Included here are 10 crystals of space group C2/c, each with its band gap, mean nearest-neighbour distance, density and maximum atomic spin moment. The calculations were carried out in SIESTA 5.4.2 at the PBE level. Densities obtained with PBE are usually slightly too low, because the volumes it gives are slightly larger than measured.

```
crystal,band gap (eV),mean nearest-neighbour distance (Å),density (g/cm³),max. spin moment of an atom (μB)
CaNiCl5,0.000,2.340,2.9,0.2
CaCoCl5,0.000,2.336,2.9,0.6
CaVCl5,0.000,2.425,2.6,1.9
KMnS2,0.164,2.480,2.6,1.7
CaTiCl5,0.206,2.456,2.5,0.9
CoH2SeO5,0.256,1.515,3.7,2.6
Cr2F5,0.270,1.936,3.6,3.7
CaCrCl5,0.477,2.402,2.6,2.8
Mo2F5,0.680,2.076,4.2,3.6
NiH2SeO5,1.101,1.504,3.8,1.6
```

The highest density in the table belongs to Mo2F5 (4.2 g/cm³), and the lowest to CaTiCl5 (2.5 g/cm³). Crystals with a higher density generally have a smaller mean nearest-neighbour distance, although the pattern is not without exceptions. One counter-example is Mo2F5, whose density of 4.2 g/cm³ is higher than the 3.7 g/cm³ of CoH2SeO5. Even so, its mean nearest-neighbour distance is larger, at 2.076 Å compared with 1.515 Å. The mean density is 2.7 g/cm³ for the 5 crystals that contain calcium and 3.6 g/cm³ for those that do not.